This table holds calculated minimum direct gap and electron affinity for 13 films with (001) faces. The method is PBEsol, the program GPAW.

```
crystal        crystal structure                     film  minimum direct gap (eV)  electron affinity (eV)
K2MgH2F2(001)             I4/mmm                    6.6 Å                      3.8                     0.8
HfO2(001)               I4_1/amd                   13.1 Å                      3.6                     2.5
BiSeCl(001)                 Pnma                   15.0 Å                      1.7                     4.3
Ti3V2O10(001)                  –    7 Å, V at the surface                      0.4                     4.9
TaNO(001)                 P2_1/c                    5.1 Å                      1.9                     5.0
Sc2AlN3(001)              I4/mmm                    6.5 Å                      0.7                     2.4
NaVO3(001)                  C2/c                   11.1 Å                      3.0                     3.9
Sn3Se2O4(001)                  –   8 Å, Se at the surface                      0.6                     5.3
MgSn2O5(001)                Cmcm                    5.1 Å                      0.3                     5.7
KSbO2(001)                  C2/c                    4.6 Å                      2.3                     2.3
Ba2SnO4(001)                   –  13 Å, Ba at the surface                      2.6                     1.3
Ba2PbSe3(001)                  –   9 Å, Ba at the surface                      1.2                     2.6
CaCl2(001)                     –  10 Å, Ca at the surface                      5.1                     1.7
```

Of all entries, CaCl2(001) has the largest minimum direct gap (5.1 eV) and MgSn2O5(001) the smallest (0.3 eV). Crystals with a larger minimum direct gap mostly have a smaller electron affinity. Compare TaNO(001) with Sc2AlN3(001): minimum direct gap 1.9 eV against 0.7 eV, electron affinity 5.0 eV against 2.4 eV. The minimum direct gap of TaNO(001) is larger, and still its electron affinity is larger.